Computed volume per atom and band gap for crystals of space group Fm-3m that contain nitrogen

Calculations with PBEsol in GPAW gave the volume per atom and band gap of 6 crystals of space group Fm-3m that contain nitrogen, which are collected in the table below.

```
crystal    volume per atom (Å³)  band gap (eV)
Ca6SbAsN2                 21.64           0.51
Sr6BiAsN2                 26.82           0.32
Sr6BiSbN2                 27.48           0.22
K6Br3N                    37.82           0.00
K6I3N                     42.28           0.00
Ba6In2NF                  33.34           0.00
```

The volume per atom ranged from 21.64 Å³ for Ca6SbAsN2 to 42.28 Å³ for K6I3N. The table showed a tendency for the band gap to be smaller in crystals where the volume per atom was larger.